The table below lists the density, volume per atom and transverse speed of sound of 20 crystals that contain germanium, all calculated with MACE-MPA-0+D3(BJ) in MACE 0.3.16.

```
crystal                density (g/cm³)  volume per atom (Å³)  transverse speed of sound (km/s)
Al2SiGeO7 (Cm)                    3.80                 10.59                               4.5
MgGeO3 (R32)                      4.91                  9.80                               4.5
MgCdGe2P4 (I-4)                   3.84                 21.94                               2.5
ZrGe2SnO6 (R3m)                   5.23                 14.32                               2.8
Sr2SiGeN4 (I-4)                   5.10                 13.50                               3.8
Si4GeSnO12 (C2)                   3.38                 13.54                               3.1
MgCu2GeTe4 (I-4)                  5.43                 28.08                               1.5
HfGeO4 (Pc)                       8.29                 10.52                               3.2
ZrSi2Ge4SnO16 (Cm)                5.70                  9.86                               4.7
HfSi2GeO8 (P-1)                   6.48                  9.29                               4.8
In2SiGeO7 (Cm)                    5.25                 12.71                               3.1
SiGeSn2O8 (Cmm2)                  6.18                 10.44                               4.4
Zr3GeO8 (C2/m)                    5.39                 12.18                               4.0
Hf4Ti2SiGeO16 (P-4m2)             6.86                 11.77                               3.1
Hf2SiGeO8 (P-1)                   7.79                 10.40                               3.8
SiGe3N4O2 (P1)                    4.15                 13.37                               3.8
Ca3GeO (Pm-3m)                    3.29                 21.06                               3.8
Mg2SiGeN4 (I-4)                   3.81                 11.18                               4.9
Mg6SiGe2 (Immm)                   2.85                 20.64                               3.6
Mg2SiGeO6 (Cm)                    4.20                  9.70                               3.7
```

- Of all the crystals here, Mg2SiGeN4 has the highest transverse speed of sound, at 4.9 km/s, and MgCu2GeTe4 the lowest transverse speed of sound, at 1.5 km/s.
- Where the volume per atom is larger, the transverse speed of sound is usually lower.
- One pair that breaks the pattern is Mg2SiGeN4 and Mg2SiGeO6. Although Mg2SiGeN4 has a larger volume per atom (11.18 Å³, compared with 9.70 Å³ for Mg2SiGeO6), its transverse speed of sound is higher (4.9 km/s, compared with 3.7 km/s).
- Ca3GeO and Hf4Ti2SiGeO16 break the pattern too: Ca3GeO has the larger volume per atom (21.06 Å³ against 11.77 Å³), yet its transverse speed of sound, at 3.8 km/s, is higher than that of Hf4Ti2SiGeO16 (3.1 km/s).
- If the table is split in two, the 13 crystals that contain silicon average 3.9 km/s in transverse speed of sound, while the remaining ones average 3.2 km/s.